# Table of elastic constant C12 and Poisson's ratio for crystals of three elements

This table collects calculated elastic constant C12 and Poisson's ratio for 9 crystals of three elements. The method throughout is PBEsol, and the program is the unnamed code.

```
crystal   structure  C12 (GPa)  Poisson's ratio
CoNiS2         R-3m         73             0.36
AgAsN2        I-42d        125             0.36
NbAuN2         R-3m        102             0.35
CdSn4S5          I4         42             0.31
MgScCu2     Heusler         72             0.30
Zr2TiN     P6_3/mmc        113             0.29
Al5InP6        P3m1         59             0.29
Zr2Mo3N5      P-6m2        175             0.27
GaAlSb2        P3m1         35             0.27
```

For these crystals the Poisson's ratio and the elastic constant C12 appear unrelated, at least in any way that is clear from the table.